For 7 crystals with the zinc-blende structure, we worked out the Debye temperature, estimated Vickers hardness, longitudinal speed of sound and elastic constant C12. The method was PW91, and the program was VASP 6.6.1. The table shows the values.

| crystal | elastic Debye temperature (K) | estimated Vickers hardness (GPa) | longitudinal speed of sound (km/s) | C12 (GPa) |
|---|---|---|---|---|
| SiC | 1150.36 | 28.4 | 12.08 | 126.11 |
| AlN | 926.23 | 18.4 | 10.57 | 150.11 |
| BAs | 671.22 | 18.8 | 7.65 | 64.49 |
| SiGe | 445.91 | 8.3 | 6.24 | 46.62 |
| AlAs | 385.13 | 6.0 | 5.80 | 49.41 |
| GaAs | 325.35 | 6.1 | 4.78 | 41.99 |
| InAs | 231.49 | 3.7 | 3.92 | 38.14 |

Ranked by longitudinal speed of sound, the crystals stand in the same order as ranked by Debye temperature. This holds for all of them. 4 crystals in the table contain arsenic. Their mean Debye temperature is 403.30 K. The other crystals have a mean Debye temperature of 840.83 K. In the series BAs 671.22 K, AlAs 385.13 K, GaAs 325.35 K, InAs 231.49 K, one element moves down its group. The Debye temperature goes down every time. In the table, the Debye temperature ranges from 231.49 K for InAs to 1150.36 K for SiC. So SiC has the highest Debye temperature and InAs the lowest Debye temperature.